### Crystals of four elements, calculated density and mean nearest-neighbour distance

Table lists 15 crystals of four elements with density and mean nearest-neighbour distance, calculated with HSE06+D3 in VASP 6.6.1. The mean atomic mass column comes from the formula, not from the calculations.

\begin{tabular}{lrrr}
\hline
crystal & density (g/cm³) & mean nearest-neighbour distance (Å) & mean atomic mass (u) \\
\hline
Bi6Te3Se4S2 (Cm) & 7.35 & 2.88 & 134.4 \\
Bi2Sb2Te3S3 (Pm) & 6.32 & 2.75 & 114.0 \\
SbAs3Te4Se2 (Pm) & 6.20 & 2.76 & 101.5 \\
Y2Bi2Te3S3 (Pm) & 5.91 & 2.79 & 107.5 \\
Sb6Te3Se4S2 (P-1) & 5.75 & 2.68 & 99.6 \\
Ga7InTe3Se5 (P3m1) & 5.17 & 2.52 & 86.3 \\
Zr2Sn2SeS7 (P3m1) & 4.22 & 2.57 & 60.3 \\
RuC3Br2O3 (C2/m) & 3.13 & 1.54 & 38.3 \\
PbH9C3Cl (P2\_1/m) & 2.84 & 1.27 & 20.6 \\
CuAgC4N6 (C2/m) & 2.81 & 1.31 & 25.3 \\
CuAgC4N6 (Amm2) & 2.79 & 1.31 & 25.3 \\
TeH5C5N3 (P-1) & 2.22 & 1.21 & 16.8 \\
H4C9N2O (C2/m) & 1.64 & 1.20 & 9.8 \\
H4CN2O (P2\_1/c) & 1.40 & 1.09 & 7.5 \\
H4CSN2 (P-42\_1m) & 1.27 & 1.14 & 9.5 \\
\hline
\end{tabular}

Bi6Te3Se4S2 has the largest mean nearest-neighbour distance in the table, 2.88 Å. H4CN2O has the smallest, 1.09 Å. In most rows a higher mean atomic mass goes with a larger mean nearest-neighbour distance. Exception: Bi2Sb2Te3S3 has the higher mean atomic mass (114.0 u vs 101.5 u for SbAs3Te4Se2), but its mean nearest-neighbour distance is smaller (2.75 Å vs 2.76 Å).

These calculations do not show whether all of these crystals can be made. Some exist only on paper.